For 9 crystals that contain germanium, formation energies were calculated with PBEsol in Quantum ESPRESSO and are tabulated below. The column of mean atomic mass needs no calculation, since the formula fixes it.

| crystal | structure | mean atomic mass (u) | formation energy (eV/atom) |
|---|---|---|---|
| Si8Ge3C5 | I-4m2 | 31.41 | 0.2638 |
| Si4GeSn | Imm2 | 50.61 | 0.0931 |
| Li2Ag4GeSn | P4/mmm | 79.59 | −0.2212 |
| Li2CuGe | F-43m | 37.51 | −0.3372 |
| LaGe | Cmcm | 105.77 | −0.4958 |
| PtIrSiGe | Pm | 122.00 | −0.6219 |
| La2Ni4Si3Ge | Amm2 | 66.95 | −0.7919 |
| SiGe3O8 | R-3 | 31.16 | −1.7809 |
| Hf3GeO8 | P-4m2 | 61.34 | −2.8765 |

In this set, the formation energy does not follow the mean atomic mass in any clear way. With 0.2638 eV/atom, Si8Ge3C5 tops the table in formation energy. At the bottom is Hf3GeO8, with −2.8765 eV/atom. Si8Ge3C5 and SiGe3O8 have nearly the same mean atomic mass (31.41 u, 31.16 u) but clearly different formation energies (0.2638 eV/atom, −1.7809 eV/atom).